Computed gap between filled and empty levels, maximum shift of a host atom and outward shift of the neighbours, point defects in crystals that contain tin

I ran rev-vdW-DF2 calculations in VASP for 11 point defects in crystals that contain tin and collected their gap between filled and empty levels, maximum shift of a host atom and outward shift of the neighbours in the table below.

| crystal | crystal structure | defect | gap between filled and empty levels (eV) | max. shift of a host atom (Å) | mean outward shift of neighbours (Å) |
|---|---|---|---|---|---|
| GeSnTeS | R3m | Te vacancy, cell of 27 atoms | 0.00 | 0.65 | -0.048 |
| BaSnF4 | P4/nmm | F vacancy (next to 1 Sn), cell of 23 atoms | 0.00 | 0.46 | 0.457 |
| MgSn3O4 | Pmm2 | Mg-on-Sn antisite (site 2 of 2), cell of 32 atoms | 0.98 | 0.26 | 0.015 |
| PtSnSe2S2 | P3m1 | Pt-on-S antisite (next to 3 Sn), cell of 24 atoms | 0.68 | 0.24 | -0.148 |
| SnBiSbSe4 | R3m | Se-on-Sb antisite, cell of 28 atoms | 0.00 | 0.18 | 0.065 |
| SnBiSbTe4 | R3m | Bi-on-Te antisite (next to 3 Bi), cell of 28 atoms | 0.00 | 0.12 | -0.107 |
| Ge3SnS4 | Pm | Sn-on-Ge antisite (site 3 of 3), cell of 32 atoms | 0.85 | 0.12 | 0.106 |
| HfSnS4 | P-3m1 | S-on-Sn antisite, cell of 24 atoms | 0.92 | 0.10 | -0.087 |
| SnSb2Te4 | R-3m | Te-on-Sb antisite, cell of 28 atoms | 0.00 | 0.09 | 0.034 |
| SnBi4Te7 | P-3m1 | Bi-on-Te antisite (site 1 of 4), cell of 36 atoms | 0.00 | 0.04 | -0.030 |
| Sn4SeS7 | Cm | Se-on-Sn antisite (site 3 of 4), cell of 24 atoms | 0.77 | 0.02 | -0.019 |

Of all entries, the Te vacancy in GeSnTeS comes out with the largest maximum shift of a host atom (0.65 Å). The smallest maximum shift of a host atom is that of the Se-on-Sn antisite in Sn4SeS7, at 0.02 Å. Set side by side, the maximum shifts of a host atom and outward shifts of the neighbours of these crystals show no clear pattern.